The table below lists the mean nearest-neighbour distance, density and density of states near the Fermi level of 15 crystals that contain boron, all calculated with PBEsol in VASP.

| crystal | structure | mean nearest-neighbour distance (Å) | density (g/cm³) | DOS within 0.2 eV of the Fermi level (states/eV per atom) |
|---|---|---|---|---|
| MnFeW4B4 | P4/m | 2.13 | 14.268 | 0.442 |
| MnFeB2 | I-4m2 | 1.96 | 6.943 | 0.717 |
| WB | I4_1/amd | 2.10 | 15.723 | 0.306 |
| Cr3AlB4 | Pmmm | 1.95 | 5.516 | 0.479 |
| Fe3NiB4 | Pm | 1.95 | 7.258 | 0.589 |
| Hf5B4N | R-3m | 2.35 | 11.966 | 0.367 |
| LuOs3B2 | P6/mmm | 2.32 | 16.325 | 0.501 |
| InB3As2N2 | P3m1 | 1.78 | 5.499 | 0.066 |
| CoPdB | Ima2 | 2.11 | 9.745 | 0.940 |
| CoNi2PtB4 | Pm | 1.96 | 10.110 | 0.507 |
| CoNiB2 | C2/m | 1.93 | 7.500 | 0.478 |
| InB4N5 | R3m | 1.64 | 5.037 | 0.196 |
| NbB2 | R-3m | 1.96 | 6.524 | 0.124 |
| LiBTeO | Pmm2 | 1.92 | 4.654 | 0.212 |
| AlB3P4 | P3m1 | 2.01 | 2.833 | 0.138 |

Crystals with a higher density tend to have a larger mean nearest-neighbour distance as well. Compare CoNiB2 and AlB3P4: the density is higher for CoNiB2 (7.500 g/cm³, against 2.833 g/cm³), while the mean nearest-neighbour distance is smaller (1.93 Å, against 2.01 Å). The mean nearest-neighbour distance ranges from 1.64 Å for InB4N5 up to 2.35 Å for Hf5B4N.

One limitation applies throughout: calculations like these do not establish that each crystal can be made, and some are purely hypothetical.